**Calculated density of states near the Fermi level and work function for films that contain tantalum**

Here are density of states near the Fermi level and work function for 6 films that contain tantalum. All values come from revPBE calculations run in VASP. All geometries had been relaxed with LDA before this step.

| crystal | crystal structure | film | DOS within 0.2 eV of the Fermi level (states/eV per atom) | work function (eV) |
|---|---|---|---|---|
| Ta3Nb2N5(10-10) | – | 7 Å, Nb at the surface | 0.414 | 3.87 |
| TaW3Si3Ge2(100) | – | 12 Å, Ta at the surface | 0.384 | 3.44 |
| Ta2Si(101) | I4/mcm | 9.7 Å | 0.799 | 3.86 |
| Ta3V2N5(10-10) | – | 7 Å, V at the surface | 0.562 | 3.73 |
| Ta3Ru2N5(10-10) | – | 7 Å, Ru at the surface | 0.421 | 4.40 |
| TaN(10-10) | P-62m | 11.9 Å | 0.327 | 4.28 |

Density of states near the Fermi level and work function look unrelated in this set, at least as far as we can tell from the table. Of all crystals in the table, Ta2Si(101) has the highest density of states near the Fermi level (0.799 states/eV per atom) and TaN(10-10) the lowest density of states near the Fermi level (0.327 states/eV per atom).